Calculated band gap, maximum zone-centre phonon frequency without LO shift and mean nearest-neighbour distance of crystals of space group P-42m that contain sulfur

We calculated the band gap, maximum zone-centre phonon frequency without LO shift and mean nearest-neighbour distance of 6 crystals of space group P-42m that contain sulfur with PBEsol, using Quantum ESPRESSO. The results are collected in the table.

| crystal | band gap (eV) | max. phonon at Γ, no LO shift (cm⁻¹) | mean nearest-neighbour distance (Å) |
|---|---|---|---|
| LiTaCu2S4 | 1.9 | 436.30 | 2.3296 |
| Mg4Te2SeS | 1.7 | 306.78 | 2.5729 |
| Li2VCuS4 | 1.2 | 499.18 | 2.2456 |
| Zn4Te2SeS | 0.9 | 269.18 | 2.4412 |
| Li2AuAsS4 | 0.3 | 380.81 | 2.2940 |
| Hg4Te2SeS | 0.0 | 224.83 | 2.6536 |

On the whole, a higher maximum zone-centre phonon frequency without LO shift goes together with a smaller mean nearest-neighbour distance in this table. The tendency does not hold for LiTaCu2S4 and Li2AuAsS4. With 436.30 cm⁻¹ against 380.81 cm⁻¹, LiTaCu2S4 has the higher maximum zone-centre phonon frequency without LO shift, but with 2.3296 Å against 2.2940 Å, its mean nearest-neighbour distance is larger. The mean nearest-neighbour distance ranges from 2.2456 Å for Li2VCuS4 to 2.6536 Å for Hg4Te2SeS.

Keep in mind that such calculations cannot tell us whether every one of these crystals can actually be made. Some are known only on paper.